## Films with (010) faces and their calculated minimum direct gap, electron affinity and ionisation energy

The table lists the minimum direct gap, electron affinity and ionisation energy of 14 films with (010) faces, calculated with PBE in GPAW.

| crystal | crystal structure | film | minimum direct gap (eV) | electron affinity (eV) | ionisation energy (eV) |
|---|---|---|---|---|---|
| Ca4TeCI2(010) | C2/m | 8.3 Å | 0.9 | 2.259 | 3.2 |
| HfO2(010) | P2_1/c | 7.8 Å | 1.9 | 1.903 | 3.8 |
| MgTiCu2O4(010) | C2/m | 4.6 Å | 0.2 | 4.266 | 4.4 |
| Na2Te(010) | Pnma | 7.2 Å | 1.6 | 2.930 | 4.5 |
| CuBiTeSe(010) | Pmc2_1 | 4.4 Å | 0.8 | 3.777 | 4.6 |
| Si2Ge(010) | Imm2 | 11.8 Å, H-capped | 1.0 | 3.603 | 4.6 |
| SiGe(010) | Cm | 6.0 Å, H-capped | 1.4 | 3.325 | 4.8 |
| Na2Bi2TeS3(010) | Cm | 8.3 Å | 1.7 | 3.199 | 4.8 |
| AlGaIn2As4(010) | Cm | 8.4 Å | 1.1 | 3.959 | 5.0 |
| La2ScInO6(010) | P2_1/c | 8.6 Å | 2.7 | 2.836 | 5.4 |
| Cd3TeSeS(010) | Imm2 | 8.9 Å | 1.2 | 4.236 | 5.4 |
| TaNbO5(010) | P2_1/m | 3.9 Å | 2.8 | 4.020 | 6.8 |
| Na3ScCl6(010) | P2_1/c | 7.2 Å | 3.7 | 3.378 | 7.0 |
| MgV2O6(010) | C2/m | 5.2 Å | 2.5 | 5.110 | 7.6 |

Among the entries, the largest minimum direct gap belongs to Na3ScCl6(010), at 3.7 eV, and the smallest to MgTiCu2O4(010), at 0.2 eV. In most cases, the ionisation energy is higher where the minimum direct gap is larger. HfO2(010) and AlGaIn2As4(010) depart from this tendency. HfO2(010) has the larger minimum direct gap (1.9 eV against 1.1 eV), yet its ionisation energy (3.8 eV) is lower than that of AlGaIn2As4(010) (5.0 eV). Separating the 3 crystals that contain sodium from the others gives mean minimum direct gap values of 2.3 eV and 1.5 eV, respectively.